I ran PBE calculations in VASP 6.6.1 for 12 crystals of space group P4/mmm that contain oxygen, and the table gives their Young's modulus, effective electron mass and Poisson's ratio.

```
crystal	Young's modulus (GPa)	electron mass (mₑ)	Poisson's ratio
SrTiAl2O6	291	0.9	0.236
KCuO	60	0.5	0.265
LaYAl2O6	322	0.5	0.227
Ba2ZrHfO6	241	0.5	0.241
BaSrHf2O6	248	0.5	0.242
CaZrSO2	156	0.5	0.267
KTa2AgO6	246	0.4	0.291
Sr2TiSnO6	238	0.4	0.244
Sr2ZrSnO6	220	0.3	0.251
Mg2ZrHfO6	190	0.2	0.306
Ba2Sn3PbO9	210	0.2	0.245
BaCaSn2O6	204	0.2	0.258
```

- Of the crystals in the table, Mg2ZrHfO6 has the highest Poisson's ratio, at 0.306, and LaYAl2O6 has the lowest Poisson's ratio, at 0.227.
- The Poisson's ratio and the Young's modulus tend to move in opposite directions in this set.
- Against this trend, KTa2AgO6 has a Young's modulus of 246 GPa, which is higher than the 210 GPa of Ba2Sn3PbO9, although its Poisson's ratio of 0.291 is higher than the 0.245 of Ba2Sn3PbO9.
- Another exception concerns Mg2ZrHfO6 and KCuO: Mg2ZrHfO6 has the higher Poisson's ratio (0.306 against 0.265), yet its Young's modulus of 190 GPa is higher than the 60 GPa of KCuO.

Whether each of these crystals can actually be made is not something these calculations show, and some exist only on paper.